For 9 nickel-doped crystals, I computed the change in volume per atom and distance to the site's neighbours with MACE at the MACE-MPA-0 level, and the results are collected in the following table.

\begin{tabular}{lrrrr}
\hline
crystal & crystal structure & defect & change in volume (\%) & mean distance to neighbours (Å) \\
\hline
NbAlCo2 & Heusler & Ni-doped, cell of 32 atoms & 0.32 & 2.570 \\
SrCo2As2 & I4/mmm & Ni-doped, cell of 25 atoms & 0.21 & 2.360 \\
Co4Si3Ge & R3 & Ni-doped, cell of 32 atoms & 0.21 & 2.566 \\
InFeCo2 & Heusler & Ni-doped, cell of 32 atoms & 0.20 & 2.604 \\
CuPN2 & I-42d & Ni-doped, cell of 64 atoms & 0.04 & 2.109 \\
Fe2As & P4/nmm & Ni-doped, cell of 24 atoms & -0.03 & 2.561 \\
TlCu2Te2 & I4/mmm & Ni-doped, cell of 25 atoms & -0.61 & 2.722 \\
TaCo2Ru & P4/mmm & Ni-doped, cell of 32 atoms & -0.71 & 2.618 \\
CaCu2SnSe4 & I-4 & Ni-doped, cell of 32 atoms & -0.71 & 2.378 \\
\hline
\end{tabular}

Sorting the crystals by change in volume per atom does not bring their distances to the site's neighbours into any recognizable pattern. Ni-doped TlCu2Te2 has the largest distance to the site's neighbours in the table, at 2.722 Å, while Ni-doped CuPN2 has the smallest, at 2.109 Å.